## Computed elastic constant C33, elastic constant C13, mean nearest-neighbour distance and formation energy for a set of crystals of four elements

The table lists the elastic constant C33, elastic constant C13, mean nearest-neighbour distance and formation energy of 14 crystals of four elements, calculated with PET-OMat-S in UPET 0.3.1.

| crystal | C33 (GPa) | C13 (GPa) | mean nearest-neighbour distance (Å) | formation energy (eV/atom) |
|---|---|---|---|---|
| AlB2AsP2 (I-4m2) | 236.6 | 74.12 | 2.10 | -0.183 |
| Ca10As5Br4Cl (R-3m) | 47.1 | 15.15 | 2.98 | -1.624 |
| SnPbSbN (P3m1) | 60.0 | 14.48 | 2.45 | 0.203 |
| Ta3Co3RuGe (R3) | 226.9 | 169.24 | 2.55 | -0.079 |
| HfTiVN3 (P3m1) | 414.7 | 171.22 | 2.14 | -1.517 |
| CeMgBiSb (P4/nmm) | 69.1 | 30.46 | 3.14 | -0.562 |
| CsSnI2Cl (P4/mmm) | 42.8 | 7.17 | 3.23 | -1.250 |
| Cd5TeSe2S2 (I-4m2) | 55.9 | 38.79 | 2.66 | -0.586 |
| AlB2PN2 (P3m1) | 608.0 | 63.77 | 1.66 | -0.632 |
| ZrCrSiC (R3m) | 250.1 | 109.63 | 2.22 | -0.303 |
| Al3PtRhRu (P4mm) | 339.9 | 120.81 | 2.59 | -0.949 |
| ZrTiWN3 (P3m1) | 361.1 | 256.21 | 2.18 | -1.151 |
| Ga2InCuTe4 (I-42m) | 25.0 | 27.46 | 2.70 | -0.171 |
| Al4InSb2As3 (R3m) | 109.6 | 28.06 | 2.56 | -0.266 |

No clear relation between formation energy and elastic constant C33 appears in this table. The 3 crystals that contain antimony have a mean formation energy of -0.208 eV/atom, the remaining ones -0.768 eV/atom. The formation energy ranges from -1.624 eV/atom for Ca10As5Br4Cl to 0.203 eV/atom for SnPbSbN.